# Results for crystals that contain sulfur: band gaps

For 15 crystals that contain sulfur, the band gaps were calculated with rev-vdW-DF2 using Quantum ESPRESSO. The results are collected in the following table. The mean atomic mass listed in the table is not a result of the calculations but follows directly from the chemical formula.

<table>
<tr><th>crystal</th><th>structure</th><th>mean atomic mass (u)</th><th>band gap (eV)</th></tr>
<tr><td>Bi4Te4SO</td><td>P2/m</td><td>139.44</td><td>0.223</td></tr>
<tr><td>HfWTe3S</td><td>P-3m1</td><td>129.53</td><td>0.000</td></tr>
<tr><td>TaWMo2S8</td><td>P3m1</td><td>67.76</td><td>0.000</td></tr>
<tr><td>Mo4Te2SeS5</td><td>P3m1</td><td>73.19</td><td>0.000</td></tr>
<tr><td>Ca3SO6</td><td>P2_1/m</td><td>24.83</td><td>3.516</td></tr>
<tr><td>Hf3Se2S4</td><td>P3m1</td><td>91.29</td><td>0.502</td></tr>
<tr><td>ReWTeS3</td><td>P3m1</td><td>98.97</td><td>0.000</td></tr>
<tr><td>GeSn2Se3S3</td><td>Cm</td><td>71.46</td><td>0.402</td></tr>
<tr><td>TiWMo2S8</td><td>P-6m2</td><td>56.67</td><td>0.000</td></tr>
<tr><td>Sn6SeS5</td><td>Amm2</td><td>79.29</td><td>0.201</td></tr>
<tr><td>Nb2CS2</td><td>R-3m</td><td>52.39</td><td>0.000</td></tr>
<tr><td>HgWSO6</td><td>P-42_1m</td><td>56.94</td><td>1.698</td></tr>
<tr><td>GaIn5Se4S2</td><td>Cm</td><td>85.32</td><td>0.302</td></tr>
<tr><td>Hf4TiSnS12</td><td>P-1</td><td>70.29</td><td>0.182</td></tr>
<tr><td>WSnSe2S2</td><td>P3m1</td><td>87.44</td><td>0.000</td></tr>
</table>

Averaged over the 3 crystals that contain oxygen, the band gap is 1.812 eV. For the others, the average is 0.132 eV. In this table, the mean atomic mass shows no clear dependence on the band gap.